All 12 films that contain sulfur in the table were run with LDA in VASP, and the columns give electron affinity and minimum direct gap. For the structures themselves, a prior relaxation with PBEsol was used.

```
crystal	crystal structure	film	electron affinity (eV)	minimum direct gap (eV)
Rb2K3Bi5S10(11-20)	–	10 Å, Rb at the surface	3.2	1.157
Zn5Se2S3(11-20)	R3m	7.7 Å	3.9	2.265
Zn2SeS(11-20)	P3m1	5.8 Å	3.8	2.433
CaPbS2(11-20)	R-3m	6.1 Å	3.9	0.248
Mg5Zn5Te6S4(110)	–	11 Å, S at the surface	4.2	1.420
Pb5SeS4(010)	Immm	11.9 Å	3.7	0.974
PbSnS2(10-10)	R-3m	4.8 Å	4.3	0.860
K3Na2Bi5S10(11-20)	–	10 Å, Na at the surface	4.0	1.035
AlAgSeS(010)	Cc	12.2 Å	4.4	1.749
Y2SO2(11-20)	P-3m1	3.8 Å	2.7	2.611
KBiS2(11-20)	–	10 Å, K at the surface	3.5	1.130
Pb2SeS(11-20)	R-3m	8.5 Å	3.8	1.133
```

There's no obvious connection between minimum direct gap and electron affinity in these numbers. If you take the 4 crystals that contain lead, their minimum direct gap averages 0.804 eV, while the rest come to 1.725 eV.